**Computed values of band gaps in crystals that contain barium**

GPAW was used with rSCAN to calculate band gaps. The calculations cover 6 crystals that contain barium. The table below gives the results. Before these calculations, the structures had been relaxed with r2SCAN. Mean atomic masses are taken from the chemical formulas. They are not outputs of the calculations.

\begin{tabular}{lrr}
\hline
crystal & mean atomic mass (u) & band gap (eV) \\
\hline
BaTiAl2O6 (R32) & 33.52 & 1.82 \\
KBaTiNbO6 (F-43m) & 41.32 & 2.00 \\
Ba3SrTi2O8 (Amm2) & 51.67 & 2.26 \\
Ba3SrZr2O8 (Amm2) & 57.86 & 3.67 \\
Ba3SrSn2O8 (Amm2) & 61.79 & 3.41 \\
Ba3SrHf2O8 (Amm2) & 70.33 & 4.06 \\
\hline
\end{tabular}

Crystals with a higher mean atomic mass mostly have a larger band gap as well. The tendency does not hold for every pair. For Ba3SrSn2O8, the mean atomic mass is higher than for Ba3SrZr2O8 (61.79 u and 57.86 u), but the band gap is smaller (3.41 eV and 3.67 eV). Going down the group in the series Ba3SrTi2O8 2.26 eV, Ba3SrZr2O8 3.67 eV, Ba3SrHf2O8 4.06 eV, the band gap increases at every step.